For 11 crystals with the zinc-blende structure, the minimum direct gaps given here were computed at the RPBE level using Elk 10.4.9. The crystal structures used here had previously been relaxed with PBEsol. Of the quantities listed, the mean atomic mass is the one determined by the formula and not by the calculations.

```
crystal  minimum direct gap (eV)  mean atomic mass (u)
SiC                        4.562                 20.05
AlN                        4.164                 20.49
GaN                        1.818                 41.87
BN                         8.921                 12.41
InP                        0.815                 72.90
ZnSe                       1.511                 72.18
GaP                        2.028                 50.35
AlSb                       1.603                 74.37
MgSe                       2.865                 51.64
BaS                        3.651                 84.70
CdTe                       0.899                120.00
```

Crystals with a larger minimum direct gap tend to have a lower mean atomic mass, although the trend is not without exceptions. A case that does not fit is the comparison of BaS (minimum direct gap 3.651 eV, mean atomic mass 84.70 u) with GaN (minimum direct gap 1.818 eV, mean atomic mass 41.87 u), where the larger minimum direct gap is accompanied by a higher mean atomic mass. The largest minimum direct gap in the table belongs to BN (8.921 eV), and the smallest to InP (0.815 eV).